Calculated values of net spin moment per atom, c-axis product of resistivity and mean free path and Drude plasma energy for 9 crystals that contain aluminium follow. Method: PBE. Program: VASP.

```
crystal            net moment per atom (μB)  c-axis product of resistivity and mean free path (×10⁻¹⁶ Ω m²)  Drude plasma energy (eV)
Al4Co (R-3m)                            0.1                                                           7.260                       7.1
MnAl (P4/mmm)                           1.2                                                           7.576                       5.4
AlFe2Co3 (P-3m1)                        1.6                                                          15.989                       5.2
TiAl2Co (P4/mmm)                        0.0                                                          10.232                       4.4
Al2CoNi2Pt (P4mm)                       0.2                                                          17.865                       4.3
Al2FeCo3 (P-3m1)                        0.8                                                          24.638                       3.8
Ti2AlCo (P4/mmm)                        0.1                                                          12.147                       3.5
TiAlAs2 (P-4m2)                         0.2                                                          35.533                       2.2
TiAlSb2 (P-4m2)                         0.2                                                          48.949                       1.7
```

- As a rule, the Drude plasma energy is lower where the c-axis product of resistivity and mean free path is larger.
- Al2CoNi2Pt and Ti2AlCo run against the tendency. Al2CoNi2Pt has the larger c-axis product of resistivity and mean free path, 17.865 ×10⁻¹⁶ Ω m² against 12.147 ×10⁻¹⁶ Ω m², yet the higher Drude plasma energy, 4.3 eV against 3.5 eV.
- Of these crystals, TiAlSb2 has the largest c-axis product of resistivity and mean free path, at 48.949 ×10⁻¹⁶ Ω m², and Al4Co the smallest c-axis product of resistivity and mean free path, at 7.260 ×10⁻¹⁶ Ω m².